### A table of computed band gaps for crystals that contain antimony

Computed values of the band gaps are given for 9 crystals that contain antimony. We used HSEsol within VASP. All structures had been relaxed with r2SCAN+D3(BJ) before these calculations. The mean atomic mass column requires no calculation. The formula alone determines it.

| crystal | band gap (eV) | mean atomic mass (u) |
|---|---|---|
| BiSbTe3 (R3m) | 0.51 | 142.71 |
| Bi3SbTe3Se3 (Cm) | 0.47 | 136.84 |
| BiSbTe2Se (P2_1/m) | 0.45 | 132.98 |
| BiSb5Te9 (Cm) | 0.38 | 131.08 |
| Sb4Te5Se (P2/m) | 0.27 | 120.40 |
| Sb2TeSe2 (C2/m) | 0.26 | 105.81 |
| BiSb3Te3Se3 (Cm) | 0.25 | 119.40 |
| SbAs5Te7Se2 (P3m1) | 0.20 | 103.17 |
| Sb4Te5Se (C2/m) | 0.18 | 120.40 |

The band gap spans from 0.18 eV for Sb4Te5Se (C2/m) to 0.51 eV for BiSbTe3. A larger band gap usually goes with a higher mean atomic mass in this set. Compare Sb2TeSe2 with Sb4Te5Se (C2/m). The band gap is larger for Sb2TeSe2 (0.26 eV against 0.18 eV). The mean atomic mass is lower for Sb2TeSe2 (105.81 u against 120.40 u). The mean band gap is 0.41 eV over the 5 crystals that contain bismuth. It is 0.23 eV over the remaining crystals.